**Calculated mean nearest-neighbour distance and formation energy of crystals of space group Pmm2 that contain tin**

For 7 crystals of space group Pmm2 that contain tin, I calculated the mean nearest-neighbour distance and formation energy with SCAN as implemented in VASP. The results are collected in the following table.

```
crystal      mean nearest-neighbour distance (Å)  formation energy (eV/atom)
SnPbBi2O6                                   2.14                       −1.23
GeSn2Pb                                     2.75                        0.10
SiGeSn2                                     2.56                        0.14
Si2Ge3Sn2C                                  2.25                        0.28
Si3Ge2SnC2                                  2.08                        0.30
Si2Ge3SnPbC                                 2.24                        0.35
GeSn2C                                      2.25                        0.66
```

For these crystals, knowing the formation energy says little about the mean nearest-neighbour distance. I obtain the largest mean nearest-neighbour distance for GeSn2Pb, with 2.75 Å, and the smallest for Si3Ge2SnC2, with 2.08 Å.